Here are calculated values for 15 crystals that contain hydrogen, covering effective electron mass and mean nearest-neighbour distance, obtained with HSE06+D3 using VASP 6.6.1. The mean atomic mass column comes straight from the chemical formula rather than from the calculations.

| crystal | electron mass (mₑ) | mean nearest-neighbour distance (Å) | mean atomic mass (u) |
|---|---|---|---|
| H4CN2O (P-42_1m) | 0.8 | 1.0738 | 7.5 |
| H4C5 (P2_1/c) | 3.6 | 1.1199 | 7.1 |
| H4CSN2 (Pmc2_1) | 1.9 | 1.1391 | 9.5 |
| H3CF (P2_1/c) | 1.1 | 1.1509 | 6.8 |
| H7C11N (P2_1/c) | 1.5 | 1.1559 | 8.1 |
| H15C14SO (P-1) | 2.5 | 1.1659 | 7.5 |
| H12C11S (P-1) | 4.2 | 1.1661 | 7.3 |
| H4C8N (P-1) | 2.2 | 1.1683 | 8.8 |
| H5C5SN3 (P-1) | 2.0 | 1.1795 | 9.9 |
| SnH9C3Cl (P2_1/m) | 0.6 | 1.2574 | 14.2 |
| SnH9C3Br (P2_1/m) | 0.6 | 1.2685 | 17.4 |
| H5SeC9ClO (P-1) | 5.0 | 1.2723 | 14.3 |
| SiH22C16Br6N2F2 (P-1) | 2.0 | 1.3002 | 16.1 |
| HC4NCl (P-1) | 5.9 | 1.3143 | 14.1 |
| MoH3F3 (R3m) | 2.6 | 1.7670 | 22.3 |

Looking at the mean nearest-neighbour distance, the extremes are MoH3F3 at 1.7670 Å and H4CN2O at 1.0738 Å. On the whole, a larger mean nearest-neighbour distance goes along with a higher mean atomic mass in this set. One pair that goes against the trend is H12C11S and H4CSN2. The mean nearest-neighbour distance is 1.1661 Å for H12C11S and 1.1391 Å for H4CSN2, while the mean atomic mass is 7.3 u and 9.5 u, so the mean atomic mass of H12C11S is lower despite its larger mean nearest-neighbour distance. H3CF and H4CN2O also go against the trend: H3CF has the larger mean nearest-neighbour distance (1.1509 Å against 1.0738 Å), yet its mean atomic mass is lower, at 6.8 u compared with 7.5 u for H4CN2O.